Computed Poisson's ratio and Young's modulus of crystals that contain silver

For 9 crystals that contain silver, the Poisson's ratio and Young's modulus were calculated with MACE-MPA-0, using MACE 0.3.16, and are given in the following table.

```
crystal      structure  Poisson's ratio  Young's modulus (GPa)
Ag3AsO3            R3c            0.368                   40.5
AgTe3            Im-3m            0.319                   51.2
Al3Ag           P4/mmm            0.389                   58.6
AgAsS2            R-3m            0.359                   58.8
InNiAg            P3m1            0.391                   66.5
Ti2AgPd           Pmm2            0.413                   67.7
Ni3Ag2            R-3m            0.349                  122.1
AgMo3            Pm-3n            0.390                  177.9
Al3Cu3AgPt5       P2/m            0.330                  185.3
```

A relation between the Poisson's ratio and the Young's modulus is not apparent from these data. With respect to the Young's modulus, the extremes are Al3Cu3AgPt5 at 185.3 GPa and Ag3AsO3 at 40.5 GPa.